We calculated the bulk modulus and effective electron mass of 7 crystals of space group P-43m with AM05, using SIESTA, and collected the results in the table below.

| crystal | bulk modulus (GPa) | electron mass (mₑ) |
|---|---|---|
| ZnCd3Se4 | 58 | 0.07 |
| Na2Cd3Te4 | 30 | 0.11 |
| CuAg3Br4 | 34 | 0.20 |
| Mg3ZnSe4 | 51 | 0.17 |
| Hg3PbS4 | 61 | 0.43 |
| Zn3CdO4 | 159 | 0.10 |
| Cu3AgBr4 | 42 | 0.18 |

The effective electron mass and the bulk modulus show no clear relation in this table. The mean effective electron mass is 0.09 mₑ among the 3 crystals that contain cadmium and 0.24 mₑ among the others.